We calculated the band gap and volume per atom of 13 crystals of two elements with PBE+D3(BJ), using the unnamed code. The values are collected below. Unlike the other columns, the mean atomic mass needs no calculation and follows from the formula.

| crystal | structure | mean atomic mass (u) | band gap (eV) | volume per atom (Å³) |
|---|---|---|---|---|
| NaCl | CsCl type | 29.2 | 4.2 | 20.3 |
| NaI | Cmmm | 74.9 | 2.5 | 33.2 |
| LaI3 | Cmcm | 129.9 | 1.8 | 38.0 |
| CrI3 | BiI3 type | 108.2 | 1.1 | 32.7 |
| CdSe | wurtzite | 95.7 | 0.6 | 28.6 |
| MoTe2 | 2H-MoS2 type | 117.0 | 0.6 | 24.2 |
| NbSi2 | P6_222 | 49.7 | 0.0 | 14.2 |
| GaSb | zinc blende | 95.7 | 0.0 | 28.8 |
| CoO | rock salt | 37.5 | 0.0 | 9.6 |
| PtSe2 | 2H-MoS2 type | 117.7 | 0.0 | 20.2 |
| RuSi | CsCl type | 64.6 | 0.0 | 12.3 |
| GaAs | rock salt | 72.3 | 0.0 | 18.8 |
| WS2 | Pmc2_1 | 82.7 | 0.0 | 18.0 |

Of all entries, LaI3 reaches the largest volume per atom with 38.0 Å³, while CoO stays at 9.6 Å³, the smallest value listed. The volume per atom and the band gap tend to rise together: where the volume per atom is larger, the band gap is usually larger. CrI3 goes against this tendency. Its volume per atom is larger than that of NaCl (32.7 Å³ against 20.3 Å³), yet its band gap is smaller (1.1 eV against 4.2 eV). Likewise, GaSb has a larger volume per atom than MoTe2 (28.8 Å³ against 24.2 Å³) but a band gap that is smaller (0.0 eV against 0.6 eV). Crystals that contain iodine (3 of them) average 34.6 Å³ in volume per atom, compared with 19.5 Å³ for the remaining entries.